Calculations with rSCAN in VASP 6.6.1 gave the band gaps listed here for 13 crystals that contain caesium. The structures had been relaxed beforehand with PBEsol. The mean atomic mass came from the formula, not from the calculations.

```
crystal             mean atomic mass (u)  band gap (eV)
Cs2Pb2H3Br3 (Pmm2)                    92           1.17
CsI (CsCl type)                      130           4.50
CsGaSeO (Pmm2)                        74           0.00
CsTe2Se6 (R-3m)                       96           0.00
CsPbI3 (Pnma)                        144           2.81
CsRbHfI6 (F-43m)                     129           2.36
CsGaTeO (Pmm2)                        87           0.00
CsTaCl3 (P6_3/mmc)                    84           0.00
CsRbZrCl6 (F-43m)                     58           4.06
CsNbCl3 (P6_3/mmc)                    66           0.00
CsMgCl3 (P6_3/mmc)                    53           6.15
CsGaSO (Pmm2)                         63           0.49
Cs2SnCl6 (Fm-3m)                      66           3.12
```

The mean band gap was 0.16 eV for the 3 crystals that contain oxygen, against 2.42 eV for the rest. The values showed no evident connection between mean atomic mass and band gap.